Listed here are 7 point defects in crystals that contain lead together with their maximum gap near the Fermi level and maximum atomic spin moment, which were computed with PBE using GPAW 26.7.0. The crystal structures used here had been relaxed beforehand with PBEsol.

| crystal | crystal structure | defect | max. gap near the Fermi level (eV) | max. spin moment of an atom (μB) |
|---|---|---|---|---|
| PbF2 | fluorite | O-doped, cell of 24 atoms | 3.6 | 0.29 |
| PbBrF | P4/nmm | S-doped, cell of 24 atoms | 2.1 | 0.39 |
| HfTiPb2O6 | R3m | 25% Ag | 2.0 | 0.33 |
| RbPb2I5 | I4/mcm | 10% Se | 1.7 | 0.32 |
| Si4PbC5 | I-4 | C vacancy (4-fold site), cell of 29 atoms | 1.2 | 0.12 |
| BaTi2PbO6 | Pmm2 | 8.33% N | 0.9 | 0.26 |
| MgPbO3 | R3c | 25% Ag | 0.8 | 0.45 |

The maximum atomic spin moment and the maximum gap near the Fermi level show no clear relation to each other in this table. Of all the crystals in the table, MgPbO3 with 25% Ag shows the largest maximum atomic spin moment (0.45 μB) and the C vacancy in Si4PbC5 the smallest (0.12 μB).